The table lists the density and volume per atom of 8 crystals of space group P4/mmm, which we calculate with r2SCAN+D3(BJ)-ATM in the unnamed plane-wave code. The formula alone gives the mean atomic mass, so this column is not a calculated result.

| crystal | density (g/cm³) | mean atomic mass (u) | volume per atom (Å³) |
|---|---|---|---|
| BaSrO2 | 5.55 | 64 | 19.204 |
| Ba2ZrHfO6 | 7.26 | 64 | 14.639 |
| MgNbPt2 | 13.42 | 127 | 15.690 |
| Mg2SeS | 3.53 | 40 | 18.784 |
| Zr2AsN | 6.89 | 68 | 16.346 |
| La2SeS | 6.04 | 97 | 26.711 |
| Sr2CaHf3O9 | 7.19 | 60 | 13.771 |
| Zr2CN | 6.94 | 52 | 12.474 |

Zr2CN gives the smallest volume per atom we find in this table, 12.474 Å³, while La2SeS gives the largest volume per atom, 26.711 Å³. The density tends to fall as the volume per atom rises: where the volume per atom is larger, the density is mostly lower.

The tendency does not hold for MgNbPt2 and Zr2CN. Although MgNbPt2 has the larger volume per atom of the two, 15.690 Å³ against 12.474 Å³, its density of 13.42 g/cm³ is higher than the 6.94 g/cm³ of Zr2CN. Although MgNbPt2 has the larger volume per atom, it is the denser of the two because its atoms are heavier on average, at 127 u against 52 u for Zr2CN.